## Table of density of states near the Fermi level, change in volume per atom and distance to the site's neighbours for point defects in crystals that contain palladium

The following table collects the calculated density of states near the Fermi level, change in volume per atom and distance to the site's neighbours of 7 point defects in crystals that contain palladium. The calculations were carried out in VASP 6.6.1 at the r2SCAN level.

| crystal | crystal structure | defect | DOS within 0.4 eV of the Fermi level (states/eV per atom) | change in volume (%) | mean distance to neighbours (Å) |
|---|---|---|---|---|---|
| SrPd5 | P6/mmm | 25% La | 0.79 | -0.2 | 3.344 |
| Ti2Pd | I4/mmm | Hf-doped, cell of 27 atoms | 0.69 | 1.2 | 2.974 |
| CaPd2 | cubic Laves | 25% Na | 0.43 | -1.5 | 3.194 |
| NiPd2PtSi4 | P4mm | 25% Sb, −2.4% biaxial strain in the (001) plane | 0.40 | 9.0 | 2.842 |
| CdPd5As | P4/mmm | Si-doped, cell of 28 atoms | 0.37 | -0.8 | 2.443 |
| In2Cu3Pd3 | Pmm2 | 8.33% Au | 0.32 | 1.3 | 2.759 |
| PdGe | Pnma | 25% Si | 0.28 | -2.0 | 2.619 |

Crystals with a larger distance to the site's neighbours tend to have a higher density of states near the Fermi level as well. Of CaPd2 with 25% Na and Hf-doped Ti2Pd, it is CaPd2 with 25% Na that has the larger distance to the site's neighbours (3.194 Å, against 2.974 Å for Hf-doped Ti2Pd). Its density of states near the Fermi level, however, is lower: 0.43 states/eV per atom against 0.69 states/eV per atom.